### Density of states near the Fermi level and work function of films that contain titanium

Data: density of states near the Fermi level and work function of 14 films that contain titanium, each value calculated in CP2K 2026.2 with LDA. The structures used here are those relaxed with r2SCAN.

```
crystal,crystal structure,film,DOS within 0.2 eV of the Fermi level (states/eV per atom),work function (eV)
ZrTiC2(11-20),R-3m,6.4 Å,0.21,3.6
TiB2(10-11),P6/mmm,8.1 Å,0.26,4.9
Ti3CN2(100),C2/m,13.5 Å,0.36,3.9
TiNi3(0001),P6_3/mmc,18.5 Å,0.41,5.1
ScTi2N3(010),Immm,4.3 Å,0.48,2.8
TiSb2(101),I4/mcm,10.8 Å,0.68,4.6
Ti3Al2Mo(10-10),P-3m1,15.4 Å,0.69,4.0
Ti4VN5(001),Immm,7.4 Å,0.72,3.4
ZrTiN2(11-20),P-6m2,4.6 Å,0.73,3.6
TiMoC(100),I-4m2,8.5 Å,0.79,4.3
Ti2VMoN2(100),Imm2,8.0 Å,0.86,3.8
Ti2Mo2CN(010),Imm2,6.3 Å,0.96,4.2
TiFe(110),CsCl type,8.2 Å,0.99,4.6
TiAl(101),P4/mmm,4.6 Å,1.62,4.5
```

The largest work function belongs to TiNi3(0001) (5.1 eV), the smallest work function to ScTi2N3(010) (2.8 eV). No clear connection between the density of states near the Fermi level and the work function can be seen here. The 6 crystals that contain nitrogen have a mean work function of 3.6 eV. The others have a mean of 4.5 eV.